With WC in SIESTA, the bulk modulus and density of states near the Fermi level were calculated for 6 crystals of space group P6_3/mmc, and the table collects the results.

```
crystal  bulk modulus (GPa)  DOS within 0.2 eV of the Fermi level (states/eV per atom)
Pd                    209.7                                                      2.193
InAu2                 138.2                                                      0.244
ZrAs                  131.1                                                      0.307
Ag                    114.7                                                      0.269
Al                     80.5                                                      0.414
LuMg2                  39.0                                                      0.899
```

Across these crystals, the bulk modulus gives no clear indication of the density of states near the Fermi level. Of the crystals listed, Pd has the highest density of states near the Fermi level, at 2.193 states/eV per atom, and InAu2 the lowest density of states near the Fermi level, at 0.244 states/eV per atom.